The table lists 8 crystals of space group I-4m2. For each, it gives the effective electron mass and band gap. All values were calculated with PW91 in SIESTA. The crystal structures were relaxed beforehand with PBEsol.

```
crystal     electron mass (mₑ)  band gap (eV)
LaTaSi2O8                2.181            3.0
KMnAgS2                  1.721            0.8
LiCr4BiO8                0.827            1.3
Al5SbAs2P2               0.368            1.0
B5SbAs2P2                0.347            0.4
KMnAuS2                  0.173            0.5
Si3GeSn2                 0.060            0.3
Ga5SbAs2P2               0.049            0.6
```

Among these crystals, LaTaSi2O8 has the largest effective electron mass. Ga5SbAs2P2 has the smallest one. The effective electron mass tends to follow the band gap. Crystals whose band gap is larger mostly have an effective electron mass that is larger. An exception is Ga5SbAs2P2 compared with B5SbAs2P2. Its band gap is larger: 0.6 eV versus 0.4 eV. Its effective electron mass is smaller: 0.049 mₑ versus 0.347 mₑ. Averages help here. The 3 crystals that contain phosphorus reach a mean effective electron mass of 0.255 mₑ. The rest give a mean of 0.992 mₑ. One element moves down its group in B5SbAs2P2 0.347 mₑ, Al5SbAs2P2 0.368 mₑ, Ga5SbAs2P2 0.049 mₑ. The effective electron mass rises at some steps and falls at others.